For 10 crystals that contain yttrium, the volume per atom, minimum direct gap and refractive index have been calculated with PBE, using VASP 6.6.1. The results are collected in the table below.

\begin{tabular}{lrrrr}
\hline
crystal & structure & volume per atom (Å³) & minimum direct gap (eV) & long-wavelength refractive index \\
\hline
YSc2GaN4 & R3m & 11.9 & 1.496 & 3.205 \\
YScInN3 & P3m1 & 13.1 & 2.042 & 3.059 \\
Y2AlInN4 & I-4m2 & 13.0 & 1.747 & 2.911 \\
Ba2YBiO6 & Fm-3m & 16.3 & 1.961 & 2.189 \\
Y2Zr2O7 & Fd-3m & 13.3 & 2.899 & 2.177 \\
Y2TeS2 & I4\_1md & 39.3 & 1.892 & 2.166 \\
LaYGa2O6 & P-3m1 & 13.6 & 2.737 & 2.089 \\
KYO2 & R-3m & 16.4 & 4.118 & 1.886 \\
Cs2LiYCl6 & Fm-3m & 29.9 & 4.950 & 1.696 \\
Cs2RbYCl6 & Fm-3m & 38.6 & 4.957 & 1.571 \\
\hline
\end{tabular}

A higher refractive index is, for the most part, accompanied by a smaller minimum direct gap. This does not hold for YScInN3 and Y2TeS2. The refractive index is 3.059 for YScInN3 and 2.166 for Y2TeS2, while the minimum direct gap is 2.042 eV and 1.892 eV, so the minimum direct gap of YScInN3 is larger. For the 3 entries that contain nitrogen, the mean refractive index amounts to 3.058, as against 1.968 for the remainder.